Results for films with (0001) faces: work function and density of states near the Fermi level

Listed are 8 films with (0001) faces with their work function and density of states near the Fermi level, each calculated with LDA in VASP 6.6.1. The calculations start from structures relaxed earlier with PBE.

```
crystal         crystal structure                    film  work function (eV)  DOS within 0.2 eV of the Fermi level (states/eV per atom)
TaCo3(0001)                  R-3m                  16.7 Å                5.27                                                       1.38
Mg3Au(0001)                     –  8 Å, Mg at the surface                3.51                                                       0.43
Mg2ScAu(0001)                   –  8 Å, Sc at the surface                2.68                                                       0.69
Ti9In2Sn(0001)                  –  7 Å, In at the surface                4.51                                                       1.62
Ti2O3(0001)                  R-3c                   9.3 Å                3.39                                                       1.05
Ti3Sn(0001)                     –  7 Å, Sn at the surface                4.46                                                       2.06
Sc(0001)                      hcp                   5.2 Å                3.48                                                       2.95
Nb3Te4(0001)               P6_3/m                   9.1 Å                4.70                                                       0.88
```

The density of states near the Fermi level does not follow the work function in any clear way here. The work function hardly separates Mg3Au(0001) from Sc(0001), at 3.51 eV and 3.48 eV, while the density of states near the Fermi level does, at 0.43 states/eV per atom and 2.95 states/eV per atom. In the table, the highest density of states near the Fermi level belongs to Sc(0001) (2.95 states/eV per atom) and the lowest density of states near the Fermi level to Mg3Au(0001) (0.43 states/eV per atom).